We calculated the outward shift of the neighbours, maximum atomic spin moment and density of states near the Fermi level of 8 point defects in crystals that contain oxygen. The calculations used PBE and were run in VASP 6.6.1.

```
crystal,crystal structure,defect,mean outward shift of neighbours (Å),max. spin moment of an atom (μB),DOS within 0.4 eV of the Fermi level (states/eV per atom)
GeFe2O4,spinel,"Fe vacancy, cell of 27 atoms",0.1,3.763,0.331
Fe4O3F5,Amm2,"O vacancy (site 3 of 3), cell of 23 atoms",0.3,3.636,0.495
MnIn2FeO6,P-6m2,"In vacancy, cell of 29 atoms",0.3,3.334,0.245
Ta3VO8,Cmmm,"O vacancy (site 1 of 3), cell of 23 atoms",-0.2,2.201,0.347
TiVO4,Cmmm,"Ti-on-V antisite, +1% biaxial strain in the (001) plane, cell of 24 atoms",0.0,1.131,0.333
MoSnO4,Cmmm,"Sn vacancy, cell of 23 atoms",0.2,0.935,0.210
NaTiO2,R-3m,"Ti-on-Na antisite, cell of 28 atoms",-0.1,0.491,0.409
Cu4O3,I4_1/amd,"Cu vacancy (2-fold site), cell of 27 atoms",0.1,0.414,0.456
```

The data give no clear trend between the outward shift of the neighbours and the density of states near the Fermi level. The O vacancy in Fe4O3F5 has the highest density of states near the Fermi level in the table, 0.495 states/eV per atom. The Sn vacancy in MoSnO4 has the lowest, 0.210 states/eV per atom.